# Birefringence, bulk modulus and lattice parameter c of crystals with the wurtzite structure

The table below lists the birefringence, bulk modulus and lattice parameter c of 12 crystals with the wurtzite structure, calculated with PBE in Quantum ESPRESSO 7.5.

| crystal | birefringence, extraordinary less ordinary index | bulk modulus (GPa) | c (Å) |
|---|---|---|---|
| BN | 0.037 | 372 | 4.224 |
| SiC | 0.068 | 214 | 5.072 |
| AlN | 0.051 | 193 | 5.024 |
| BP | 0.086 | 162 | 5.304 |
| MgO | 0.026 | 112 | 5.122 |
| AlP | 0.061 | 82 | 6.380 |
| BeSe | 0.031 | 75 | 6.019 |
| ZnS | 0.024 | 68 | 6.301 |
| LiF | 0.004 | 52 | 4.892 |
| MgTe | 0.025 | 34 | 7.501 |
| LiBr | 0.009 | 19 | 6.742 |
| LiI | 0.011 | 15 | 7.404 |

The bulk modulus ranges from 15 GPa for LiI up to 372 GPa for BN. The table suggests that the bulk modulus generally follows the birefringence: crystals whose birefringence is higher mostly have a bulk modulus that is higher too. BP is one case that doesn't fit. Its birefringence of 0.086 is higher than the 0.037 of BN. Its bulk modulus of 162 GPa is lower than the 372 GPa of BN. Another case of this kind is LiI set beside LiF: the birefringence of LiI is higher (0.011 versus 0.004), whereas its bulk modulus is lower, 15 GPa against 52 GPa for LiF. Splitting the table into the 3 crystals that contain lithium and those that do not, we find mean values of the bulk modulus of 29 GPa and 146 GPa respectively.